Below are 8 films that contain scandium with their band gap, mean nearest-neighbour distance and ionisation energy, as calculated using Quantum ESPRESSO 7.5 with PBEsol.

<table>
<tr><th>crystal</th><th>crystal structure</th><th>film</th><th>band gap (eV)</th><th>mean nearest-neighbour distance (Å)</th><th>ionisation energy (eV)</th></tr>
<tr><td>YScInN3(110)</td><td>I4mm</td><td>7.0 Å</td><td>0.88</td><td>2.234</td><td>3.75</td></tr>
<tr><td>Sc4InN5(010)</td><td>Immm</td><td>4.5 Å</td><td>0.99</td><td>2.150</td><td>3.90</td></tr>
<tr><td>Sc2AlN3(10-10)</td><td>P-3m1</td><td>8.0 Å</td><td>0.77</td><td>1.995</td><td>3.93</td></tr>
<tr><td>Sc3Ga2N5(110)</td><td>I4/mmm</td><td>6.6 Å</td><td>0.84</td><td>2.119</td><td>3.98</td></tr>
<tr><td>ScInN2(010)</td><td>Pmmn</td><td>9.1 Å</td><td>1.41</td><td>2.230</td><td>4.21</td></tr>
<tr><td>Sc2SeSO(11-20)</td><td>P6_3mc</td><td>5.3 Å</td><td>1.52</td><td>2.238</td><td>5.11</td></tr>
<tr><td>ScInO3(001)</td><td>C2/m</td><td>6.6 Å</td><td>2.72</td><td>2.089</td><td>6.53</td></tr>
<tr><td>Sc2HfGeO7(010)</td><td>Cm</td><td>8.8 Å</td><td>4.00</td><td>1.875</td><td>6.86</td></tr>
</table>

As a general tendency, a larger band gap goes with a higher ionisation energy in this table. Against the tendency, YScInN3(110) shows a larger band gap than Sc2AlN3(10-10) (0.88 eV vs. 0.77 eV), while its ionisation energy is lower (3.75 eV vs. 3.93 eV). The 3 crystals that contain oxygen have a mean band gap of 2.75 eV. The others average 0.98 eV.